Below are elastic constant C13, elastic constant C33 and Young's modulus of 13 crystals of space group P4/mmm. We calculated them with CP2K at the rev-vdW-DF2 level.

```
crystal    C13 (GPa)  C33 (GPa)  Young's modulus (GPa)
K3BaSe2I        3.01         51                   25.3
K3BaSe2Br       3.50         54                   27.2
K3BaSe2Cl       3.99         56                   28.4
Pb2TeSe         7.37        112                   62.4
CaYSbS         18.37        136                   96.8
CaYAsS         21.95        158                  121.0
Cd2TeSe        32.28        101                   64.2
ZrNbCN        100.41        665                  439.8
HfTaC2        119.20        655                  529.5
HfNbCN        120.85        576                  459.0
TiAlC2        126.14        368                  283.1
TiNbN2        129.30        655                  416.6
TiNbCN        134.53        644                  480.6
```

Where the Young's modulus is higher, the elastic constant C33 is usually higher too. HfNbCN breaks the pattern when set beside TiNbN2. Its Young's modulus is higher (459.0 GPa against 416.6 GPa). Its elastic constant C33, however, is lower (576 GPa against 655 GPa).

5 crystals in the table contain carbon. Their mean Young's modulus is 438.4 GPa, compared with 105.2 GPa for the remaining ones. Of all entries, HfTaC2 has the highest Young's modulus, 529.5 GPa. K3BaSe2I has the lowest one, 25.3 GPa. In the series K3BaSe2Cl 28.4 GPa, K3BaSe2Br 27.2 GPa, K3BaSe2I 25.3 GPa, each heavier element gives a smaller value of Young's modulus.